## Table of work function and density of states near the Fermi level for films that contain nitrogen

The table below lists 9 films that contain nitrogen with their work function and density of states near the Fermi level, all calculated with PBEsol in CP2K. All geometries come from an earlier relaxation with PBE.

```
crystal        crystal structure    film  work function (eV)  DOS within 0.2 eV of the Fermi level (states/eV per atom)
TiMoN2(10-10)              P-3m1   7.4 Å               4.454                                                      0.578
HfVN2(11-20)               P-6m2   8.9 Å               3.893                                                      0.564
ZrHfN2(11-20)              P-6m2   9.5 Å               3.783                                                      0.507
Hf2CN(100)                  C2/m   4.9 Å               3.523                                                      0.447
Nb4N5(001)                  I4/m   8.6 Å               3.470                                                      0.382
TiN(001)               rock salt  10.6 Å               3.122                                                      0.423
ZrTiN2(010)                 Pmmn   4.5 Å               2.542                                                      0.485
Hf2TiN3(001)              I4/mmm  13.5 Å               2.494                                                      0.361
ZrHf4N5(010)                Immm   9.1 Å               2.184                                                      0.397
```

TiMoN2(10-10) has the largest work function in the table at 4.454 eV, and ZrHf4N5(010) the smallest work function at 2.184 eV. There is a tendency for the work function to be larger where the density of states near the Fermi level is higher. ZrTiN2(010) has a higher density of states near the Fermi level than Nb4N5(001) (0.485 states/eV per atom vs. 0.382 states/eV per atom), yet the work function of ZrTiN2(010) is smaller: 2.542 eV vs. 3.470 eV. Split the table into the 3 crystals that contain zirconium and the others: the mean work function is 2.836 eV for the first group and 3.493 eV for the second.